### A table of mean nearest-neighbour distance and formation energy for crystals that contain nitrogen

Using VASP 6.6.1 with PBEsol, the mean nearest-neighbour distance and formation energy of 8 crystals that contain nitrogen were calculated, and they are listed in the following table. The column for mean atomic mass follows from the formula of each crystal and does not depend on the calculations.

```
crystal            mean nearest-neighbour distance (Å)  formation energy (eV/atom)  mean atomic mass (u)
ScGa2BN4 (Pm)                                     1.77                     −0.7899                    31
Cu4BN2Cl (P4/mmm)                                 1.86                      0.1444                    41
YScGa2N4 (Pm)                                     2.00                     −1.0764                    41
Al4In2As3N3 (Cm)                                  2.07                     −0.4479                    50
ZrNb2N3 (I4/mmm)                                  2.18                     −1.4628                    53
In2AgN (P4/mmm)                                   2.24                      0.7086                    88
In4SbN3 (Pmm2)                                    2.26                      0.1440                    78
SrSnNCl (R3m)                                     2.58                     −0.9713                    64
```

The mean nearest-neighbour distance ranges from 1.77 Å for ScGa2BN4 to 2.58 Å for SrSnNCl. Crystals with a larger mean nearest-neighbour distance mostly have a higher mean atomic mass as well. The tendency does not hold for SrSnNCl and In2AgN. Although the mean nearest-neighbour distance of SrSnNCl is larger (2.58 Å against 2.24 Å), its mean atomic mass is lower (64 u against 88 u).